Films that contain silver and their electron affinity and minimum direct gap

Let's start with the table. It has 7 films that contain silver, and the electron affinity and minimum direct gap for each come from calculations with r2SCAN in VASP.

| crystal | crystal structure | film | electron affinity (eV) | minimum direct gap (eV) |
|---|---|---|---|---|
| Ag4WO4(110) | I4/mmm | 9.9 Å | 3.77 | 1.1 |
| Ag2S3(100) | Fdd2 | 12.0 Å | 4.34 | 1.3 |
| AgPbAsS3(001) | P2_1/c | 10.8 Å | 3.71 | 2.0 |
| Ag2O(111) | Pn-3m | 8.3 Å | 4.45 | 0.7 |
| InAgS2(110) | I-42d | 8.4 Å | 4.48 | 1.6 |
| Cs3K2AgSb2(11-20) | R-3m | 9.3 Å | 2.07 | 0.5 |
| KAgBr2(10-10) | P-3m1 | 11.0 Å | 2.97 | 2.8 |

If you try to match minimum direct gap against electron affinity, nothing systematic comes out here. Among these crystals, InAgS2(110) has the largest electron affinity, 4.48 eV, while Cs3K2AgSb2(11-20) has the smallest, 2.07 eV.